**Crystals of the CdI2 type: mean nearest-neighbour distance and density**

Below are 8 crystals of the CdI2 type with their mean nearest-neighbour distance and density, all computed at the vdW-DF3-opt2 level using Quantum ESPRESSO 7.5.

```
crystal  mean nearest-neighbour distance (Å)  density (g/cm³)
SiS2                                  2.3188             2.81
SiO2                                  1.8041             3.49
ZrS2                                  2.5634             3.86
SnSe2                                 2.7436             5.86
HfTe2                                 2.8791             8.11
HfS2                                  2.5439             6.14
ZrSe2                                 2.6923             5.51
SiSe2                                 2.4832             4.76
```

On the whole, entries whose mean nearest-neighbour distance is larger also show a higher density. Despite a mean nearest-neighbour distance of 2.6923 Å, larger than the 2.5439 Å of HfS2, ZrSe2 has a density of 5.51 g/cm³, which is lower than the 6.14 g/cm³ of HfS2. The highest density in the table belongs to HfTe2 (8.11 g/cm³), the lowest to SiS2 (2.81 g/cm³).